Below are 12 crystals that contain tungsten with their formation energy, density and mean nearest-neighbour distance, as calculated using VASP with r2SCAN.

```
crystal   structure  formation energy (eV/atom)  density (g/cm³)  mean nearest-neighbour distance (Å)
WSi2         P6/mmm                        0.44             9.69                                 2.51
Ru2W3Mo        Amm2                        0.20            15.43                                 2.70
Pt3W2Ge          Cm                       -0.06            18.65                                 2.66
NbWSi4         Amm2                       -0.11             7.56                                 2.59
W2MoN3         Amm2                       -0.27            13.70                                 2.18
HfWSiC          R3m                       -0.32            11.74                                 2.29
VWSi4      I4_1/amd                       -0.36             7.36                                 2.57
WMoN2            Cc                       -0.42            12.54                                 2.16
NbW2CN2          Cm                       -0.49            12.36                                 2.05
TaWMo2N4       Amm2                       -0.62            12.30                                 2.18
WMoO6          P4cc                       -2.20             5.75                                 1.81
Sr2CaWO6       I4/m                       -3.06             5.90                                 2.09
```

Crystals with a larger mean nearest-neighbour distance mostly have a higher formation energy as well, though not in every case. Against the tendency, Pt3W2Ge shows a larger mean nearest-neighbour distance than WSi2 (2.66 Å vs. 2.51 Å), while its formation energy is lower (-0.06 eV/atom vs. 0.44 eV/atom). Formation energy ranges from -3.06 eV/atom for Sr2CaWO6 up to 0.44 eV/atom for WSi2.